# Worked example: band gap and net spin moment per atom of crystals that contain oxygen

We look at 8 crystals that contain oxygen. The table gives their band gap and net spin moment per atom. The values were calculated in VASP with HSE06. Before these calculations, the structures had been relaxed with PBEsol. The mean atomic mass is not a calculated result. It follows from the formula.

```
crystal,structure,band gap (eV),net moment per atom (μB),mean atomic mass (u)
LiVCuO4,Imma,3.0,0.1,26.49
V3O4,Fd-3m,0.0,1.0,30.97
MgCo2O3,P3m1,2.2,1.0,31.69
Sr2TiRuO6,I4/m,0.0,0.2,42.02
CrSbO3,R3c,3.6,0.0,44.35
NaLa2FeO6,R-3,2.5,0.3,45.26
SrRuO3,cubic perovskite,0.0,0.4,47.34
LaEuMn2O6,P4/mmm,0.0,1.4,49.67
```

Crystals with a larger net spin moment per atom mostly have a smaller band gap. The trend fails for MgCo2O3 and Sr2TiRuO6. Their net spin moment per atom values are 1.0 μB and 0.2 μB. Their band gap values are 2.2 eV and 0.0 eV. The band gap of MgCo2O3 is larger, although its net spin moment per atom is larger.